The table lists the calculated band gaps of 12 crystals that contain chlorine, obtained at the rev-vdW-DF2 level with CP2K 2026.2. The structures used here had first been relaxed with PBEsol. The average atomic mass came from the formula alone, not from the calculations.

| crystal | structure | band gap (eV) | mean atomic mass (u) |
|---|---|---|---|
| Ni3Sb2PCl | C2 | 0.00 | 69 |
| Ag5Cl4F | I4/mmm | 0.30 | 70 |
| ScCl3 | P6_3/m | 3.07 | 38 |
| LuCl3 | P6_3/m | 3.77 | 70 |
| YCl3 | P6_3/m | 4.00 | 49 |
| Li4I3Cl | Pm-3m | 4.23 | 55 |
| LaCl3 | P6_3/m | 4.47 | 61 |
| Li2ICl | P4/mmm | 4.55 | 44 |
| CsScCl4 | P4_2/nmc | 4.57 | 53 |
| YClO | P4/nmm | 5.12 | 47 |
| Li4ICl3 | Pm-3m | 5.39 | 33 |
| LiCl | rock salt | 6.49 | 21 |

At one end of the range was LiCl, with a band gap of 6.49 eV. At the other was Ni3Sb2PCl, with 0.00 eV. Crystals with a higher mean atomic mass mostly had a smaller band gap. A counterexample came from LaCl3 and ScCl3: with 61 u the mean atomic mass of LaCl3 was higher than the 38 u of ScCl3, but its band gap of 4.47 eV was larger than 3.07 eV. The series ScCl3 3.07 eV, YCl3 4.00 eV, LaCl3 4.47 eV replaced one element by the next one down its group, and the band gap rose with each step.